The following table presents the ionisation energy and mean nearest-neighbour distance of 11 films that contain oxygen, as calculated with r2SCAN using VASP.

```
crystal        crystal structure    film  ionisation energy (eV)  mean nearest-neighbour distance (Å)
SiO2(100)               P4_12_12   5.0 Å                     8.9                                1.621
NbVO5(010)                    Cm   5.6 Å                     6.8                                1.741
LiNbO3(11-20)                R3c   7.7 Å                     7.5                                1.876
GeSnO4(100)                I-4m2   5.9 Å                     6.6                                1.879
NaIO4(001)                I4_1/a  14.7 Å                     8.7                                1.891
KBrO3(11-20)                 R3m   8.9 Å                     6.8                                1.895
Ta2O5(010)                  Cmmm   6.5 Å                     5.9                                1.927
Na2TeO3(100)                Pma2  10.6 Å                     4.2                                2.037
In2O3(0001)                 R-3c  12.3 Å                     6.4                                2.090
CdO(11-20)              wurtzite   5.5 Å                     5.9                                2.142
Ba2HfO4(001)              I4/mmm  13.3 Å                     3.8                                2.269
```

The values of the ionisation energy span the interval between 3.8 eV, found for Ba2HfO4(001), and 8.9 eV, found for SiO2(100). In general, the mean nearest-neighbour distance tends to be smaller where the ionisation energy is higher. A counterexample is provided by NaIO4(001) and NbVO5(010). With an ionisation energy of 8.7 eV, NaIO4(001) exceeds the 6.8 eV of NbVO5(010) in this respect, yet its mean nearest-neighbour distance is larger: 1.891 Å, as opposed to 1.741 Å for NbVO5(010).